# Results for films that contain iron: surface energy and net spin moment per atom

Using GPAW 26.7.0 with PBE, we computed the surface energy and net spin moment per atom of 9 films that contain iron. The table gives the values.

| crystal | crystal structure | film | surface energy (J/m²) | net moment per atom (μB) |
|---|---|---|---|---|
| NaFeF3(110) | Cmcm | 12.1 Å | 0.427 | 0.80 |
| FeCuSe2(11-20) | P3m1 | 5.9 Å | 0.132 | 0.60 |
| FeRh(110) | CsCl type | 8.5 Å | 1.874 | 2.10 |
| FeCl2(100) | rutile | 11.9 Å | −0.010 | 1.33 |
| AlFe3(110) | Fm-3m | 4.1 Å | 2.096 | 1.73 |
| CrFeTe2(010) | Imm2 | 17.1 Å | 0.634 | 1.62 |
| Fe3Co(110) | Fm-3m | 8.0 Å | 2.409 | 2.43 |
| Fe2CoNiB2(110) | Fmm2 | 3.6 Å | 2.341 | 1.01 |
| Fe3CoNi2(010) | C2/m | 3.6 Å | 2.355 | 1.99 |

Of the crystals in the table, Fe3Co(110) had the largest net spin moment per atom (2.43 μB) and FeCuSe2(11-20) the smallest net spin moment per atom (0.60 μB). As a tendency, a higher surface energy went with a larger net spin moment per atom in this table.

The trend did not hold for NaFeF3(110) and FeCl2(100): NaFeF3(110) had the higher surface energy (0.427 J/m², against −0.010 J/m² for FeCl2(100)), but its net spin moment per atom, 0.80 μB, was smaller than that of FeCl2(100), 1.33 μB. The trend also failed for Fe2CoNiB2(110) and FeRh(110). Although Fe2CoNiB2(110) had a higher surface energy than FeRh(110) (2.341 J/m² vs. 1.874 J/m²), the net spin moment per atom of Fe2CoNiB2(110) (1.01 μB) was smaller than that of FeRh(110) (2.10 μB). Fe2CoNiB2(110) and Fe3CoNi2(010) had nearly the same surface energy (2.341 J/m² and 2.355 J/m²) but clearly different net spin moments per atom (1.01 μB and 1.99 μB).